## Point defects in crystals that contain gold: distance to the site's neighbours and density of states near the Fermi level

The table lists distance to the site's neighbours and density of states near the Fermi level for 13 point defects in crystals that contain gold. All values were calculated with LDA in VASP.

| crystal | crystal structure | defect | mean distance to neighbours (Å) | DOS within 0.4 eV of the Fermi level (states/eV per atom) |
|---|---|---|---|---|
| Ti3Au | Pm-3n | 25% Ni | 2.72 | 1.11 |
| InCoCuAu | F-43m | 25% Al | 2.52 | 0.66 |
| Hf2Al3Au | R-3m | 12.5% Zr | 3.09 | 0.64 |
| AuPd | R-3m | Zn-doped, cell of 32 atoms | 2.75 | 0.59 |
| TiAu | P4/nmm | 25% Ag | 2.94 | 0.59 |
| NiCu2Au | P2/m | 25% Li | 2.54 | 0.59 |
| BaLaAuSi3 | Amm2 | As-doped, cell of 24 atoms | 2.56 | 0.50 |
| AgAu2Sn | P-6m2 | Al-doped, cell of 32 atoms | 2.62 | 0.43 |
| Ni4AgAuSn4 | Pm | 25% As | 2.40 | 0.40 |
| Ag2Au2PdSb | P-4m2 | 12.5% Cd | 2.80 | 0.39 |
| CuAu2Sn3 | Cmc2_1 | 8.33% As | 2.72 | 0.37 |
| AuSn | NiAs type | 25% Pd | 2.73 | 0.34 |
| LaAuSb2 | P4/nmm | 12.5% Y | 3.27 | 0.31 |

The largest distance to the site's neighbours is that of LaAuSb2 with 12.5% Y, at 3.27 Å. The smallest distance to the site's neighbours is that of Ni4AgAuSn4 with 25% As, at 2.40 Å. Distance to the site's neighbours says little about density of states near the Fermi level in this set. No clear pattern shows. Compare Ti3Au with 25% Ni with Zn-doped AuPd. Distance to the site's neighbours: 2.72 Å and 2.75 Å, nearly the same. Density of states near the Fermi level: 1.11 states/eV per atom and 0.59 states/eV per atom, clearly different.